For 12 films with (11-20) faces, the minimum direct gap, electron affinity and ionisation energy listed in the table are results of calculations carried out with VASP at the HSE06 level. Before these calculations, all structures were relaxed using PBEsol.

```
crystal	crystal structure	film	minimum direct gap (eV)	electron affinity (eV)	ionisation energy (eV)
Pb2SeS(11-20)	P3m1	6.3 Å	1.029	3.94	4.9
SrMg2Bi2(11-20)	P-3m1	9.6 Å	1.173	3.13	4.3
HgTe(11-20)	wurtzite	11.5 Å	1.217	4.16	5.4
ScInS2(11-20)	–	7 Å, S at the surface	1.681	3.81	5.2
Si3Ge2Sn(11-20)	P3m1	8.1 Å, H-capped	1.826	3.19	5.0
GaTlAsP(11-20)	R3m	4.1 Å	2.117	3.67	5.5
AlAs(11-20)	wurtzite	12.0 Å	2.286	3.63	5.9
InGaZnO4(11-20)	R3m	8.3 Å	3.164	4.20	7.2
MgCdTeS(11-20)	R3m	4.3 Å	3.475	3.11	6.6
Tl2BrCl(11-20)	R-3m	9.1 Å	3.754	2.27	6.0
ZnS(11-20)	wurtzite	5.7 Å	4.029	2.88	6.9
LiAgCl2(11-20)	R3m	6.0 Å	4.464	3.08	7.4
```

The largest minimum direct gap in the set belongs to LiAgCl2(11-20) (4.464 eV), and the smallest to Pb2SeS(11-20) (1.029 eV). In most of these crystals a larger minimum direct gap is matched by a higher ionisation energy, although this holds as a tendency rather than a rule. A counterexample is provided by Si3Ge2Sn(11-20), whose minimum direct gap is larger than that of HgTe(11-20) (1.826 eV against 1.217 eV) while its ionisation energy is lower (5.0 eV against 5.4 eV).